The following table gathers 7 point defects in crystals that contain lithium, together with their density of states near the Fermi level and defect formation energy as calculated at the PBE level in Quantum ESPRESSO.

| crystal | crystal structure | defect | DOS within 0.4 eV of the Fermi level (states/eV per atom) | defect formation energy (eV) |
|---|---|---|---|---|
| LiB2C4 | Cmmm | B vacancy, cell of 27 atoms | 0.12 | 3.1 |
| LiRuSn4 | I4/mcm | Li-on-Ru antisite, cell of 24 atoms | 0.35 | 0.7 |
| Li4In2CdPd | R3m | Cd vacancy, cell of 31 atoms | 0.35 | 0.9 |
| Li2CuS2 | P-4m2 | Cu vacancy, cell of 29 atoms | 0.57 | 1.6 |
| LiScSn | half-Heusler | Sn-on-Sc antisite, cell of 24 atoms | 0.29 | 1.3 |
| Li2ZrRh4Bi | R-3m | Li-on-Zr antisite, cell of 32 atoms | 0.40 | 2.6 |
| LiMg2Pt | R-3m | Mg-on-Li antisite, +2% biaxial strain in the (111) plane, cell of 32 atoms | 0.36 | 0.4 |

A plot of the density of states near the Fermi level against the defect formation energy would show the points scattered without a clear trend. The density of states near the Fermi level is highest for the Cu vacancy in Li2CuS2, at 0.57 states/eV per atom, and lowest for the B vacancy in LiB2C4, at 0.12 states/eV per atom.

We treat every defect as neutral and compute its energy for atoms exchanged with the pure elements.